For 14 crystals that contain iron, the table reports density and net spin moment per atom. All entries come from PBE calculations run in VASP.

| crystal | structure | density (g/cm³) | net moment per atom (μB) |
|---|---|---|---|
| LiFe2AgO4 | P2/m | 4.92 | 1.2 |
| FeNi2B3 | C2/m | 7.11 | 0.1 |
| Fe3SiSn | R3m | 7.25 | 1.1 |
| MnFeAs | P-62m | 7.88 | 1.5 |
| Fe4Co | Fmmm | 8.17 | 2.3 |
| CrFeNi2 | Pmmm | 8.26 | 0.0 |
| MnFe3 | C2/m | 8.46 | 0.0 |
| Fe2Ni3 | Immm | 8.51 | 1.4 |
| MnFeNi9Pd | P4mm | 8.93 | 1.0 |
| Fe2Co3Ni2Pt | R3m | 10.45 | 1.5 |
| Fe3Ni3Pt2 | Pmmm | 12.09 | 1.4 |
| GdFePt | Imma | 12.61 | 3.1 |
| FePt3 | Pmmm | 17.84 | 1.0 |
| FeAuIr6 | P4/mmm | 19.98 | 0.4 |

FeAuIr6 has the highest density in the table, at 19.98 g/cm³, and LiFe2AgO4 the lowest, at 4.92 g/cm³. Sorted by density, the crystals fall in no recognizable order of net spin moment per atom. Crystals that contain platinum, 4 in all, reach a mean density of 13.25 g/cm³. The remaining ones come to 8.95 g/cm³.